**Crystals of space group P-4m2: bulk modulus and volume per atom**

Below are the bulk modulus and volume per atom of 12 crystals of space group P-4m2. All values were calculated at the CHGNet 0.3.0 level with the chgnet package.

| crystal | bulk modulus (GPa) | volume per atom (Å³) |
|---|---|---|
| Zn2SeS | 38.39 | 21.8 |
| Ga2SbAs | 39.06 | 26.7 |
| MgHgSe2 | 41.38 | 29.0 |
| HgCdSe2 | 41.90 | 30.3 |
| GaAlSb2 | 42.45 | 29.8 |
| Cd2SeS | 48.15 | 28.0 |
| Mg2SeS | 51.41 | 25.1 |
| GaAlAs2 | 51.95 | 23.7 |
| AlInP2 | 59.17 | 23.0 |
| GaAlP2 | 73.60 | 20.9 |
| TaNbV2O8 | 132.51 | 12.8 |
| GeSiC2 | 148.15 | 11.3 |

Zn2SeS shows the lowest bulk modulus (38.39 GPa), and GeSiC2 the highest (148.15 GPa). The bulk modulus and the volume per atom broadly move in opposite directions. Crystals with a higher bulk modulus mostly have a smaller volume per atom. Compare Cd2SeS with Zn2SeS. The bulk modulus is 48.15 GPa for Cd2SeS and 38.39 GPa for Zn2SeS, so it is higher for Cd2SeS, yet the volume per atom of Cd2SeS, 28.0 Å³, is larger than the 21.8 Å³ of Zn2SeS.